This section reports the Fermi velocity and density of states near the Fermi level of 15 crystals of space group R3m. The values were computed at the PBE level using FLEUR. The geometries used here come from an earlier relaxation with PBEsol. Unlike the other columns, the mean atomic mass comes from the formula alone.

| crystal | mean Fermi velocity (×10⁵ m/s) | mean atomic mass (u) | DOS within 0.2 eV of the Fermi level (states/eV per atom) |
|---|---|---|---|
| KTiPI | 1.065 | 61.2 | 0.55 |
| GaCuO2 | 1.806 | 41.3 | 0.36 |
| KTiSe2 | 2.005 | 61.2 | 0.45 |
| TiMoC | 2.627 | 51.9 | 0.72 |
| NbCrSiC | 2.644 | 46.2 | 0.91 |
| TiMoN | 3.769 | 52.6 | 0.54 |
| ZrAgTeSe | 3.908 | 101.4 | 0.58 |
| Ni2AsI | 3.926 | 79.8 | 0.94 |
| HfVCN | 4.030 | 63.9 | 0.44 |
| NiCu2Ag | 5.376 | 73.4 | 0.54 |
| AuBiSeS | 5.806 | 129.2 | 0.20 |
| SiPbSb2 | 6.369 | 119.7 | 0.41 |
| HfWCN | 6.649 | 97.1 | 0.30 |
| PtPbTeS | 6.912 | 140.5 | 0.40 |
| HfTaCN | 7.811 | 96.4 | 0.29 |

The Fermi velocity ranges from 1.065 ×10⁵ m/s for KTiPI to 7.811 ×10⁵ m/s for HfTaCN. The table shows a tendency for the mean atomic mass to grow as the Fermi velocity grows. HfTaCN and AuBiSeS run against this tendency. HfTaCN has the higher Fermi velocity (7.811 ×10⁵ m/s against 5.806 ×10⁵ m/s), yet its mean atomic mass is lower (96.4 u against 129.2 u). Averaged over the 4 crystals that contain titanium, the Fermi velocity is 2.366 ×10⁵ m/s. The remaining crystals average 5.022 ×10⁵ m/s.